This table holds mean nearest-neighbour distance and maximum atomic spin moment for 6 crystals of space group C2/m. The calculations used HSE06 as implemented in VASP.

| crystal | mean nearest-neighbour distance (Å) | max. spin moment of an atom (μB) |
|---|---|---|
| MgVSe2 | 2.689 | 2.64 |
| MgVS2 | 2.555 | 2.60 |
| Ca2LaRuO6 | 2.073 | 2.23 |
| Ca2YRuO6 | 2.049 | 2.22 |
| Ca2ScRuO6 | 2.028 | 2.19 |
| Sr2ScRuO6 | 2.072 | 2.16 |

In mean nearest-neighbour distance, Ca2ScRuO6 sits at the bottom with 2.028 Å. MgVSe2 sits at the top with 2.689 Å. Crystals with a larger mean nearest-neighbour distance mostly have a larger maximum atomic spin moment as well. Not all crystals follow this. Sr2ScRuO6 has a larger mean nearest-neighbour distance than Ca2YRuO6, 2.072 Å against 2.049 Å. Its maximum atomic spin moment, 2.16 μB, is still smaller than the 2.22 μB of Ca2YRuO6.